For 10 crystals of space group Pmmm that contain boron we calculated the density, lattice parameter b and lattice parameter c with MACE-MPA-0 in MACE, and the results are gathered in the table below.

| crystal | density (g/cm³) | b (Å) | c (Å) |
|---|---|---|---|
| InGeB4 | 5.74 | 4.0883 | 5.3054 |
| AgGeB4 | 5.80 | 4.0858 | 5.2779 |
| ZnGeB4 | 5.06 | 3.7524 | 5.2461 |
| HfMoB4 | 9.38 | 3.3657 | 5.3759 |
| NbAlB4 | 5.07 | 3.3374 | 5.2532 |
| NbMnB4 | 6.07 | 3.3178 | 5.2186 |
| TaAlB4 | 7.85 | 3.3108 | 5.2845 |
| VAlB4 | 4.14 | 3.1510 | 5.1669 |
| VMoB4 | 6.35 | 3.1433 | 5.2554 |
| VMnB4 | 5.43 | 2.9841 | 5.1368 |

On the whole, the density follows the lattice parameter c: where the lattice parameter c is larger, the density tends to be higher too. InGeB4 and VMoB4 break the pattern: InGeB4 has the larger lattice parameter c of the two (5.3054 Å versus 5.2554 Å), and still its density (5.74 g/cm³) is lower than that of VMoB4 (6.35 g/cm³). The same happens with ZnGeB4 and VMnB4: although the lattice parameter c of ZnGeB4 is larger (5.2461 Å compared with 5.1368 Å), the density of ZnGeB4 is lower, at 5.06 g/cm³ against 5.43 g/cm³ for VMnB4. The series VAlB4 4.14 g/cm³, NbAlB4 5.07 g/cm³, TaAlB4 7.85 g/cm³ replaces one element by the next heavier one in its group, and the density increases each time.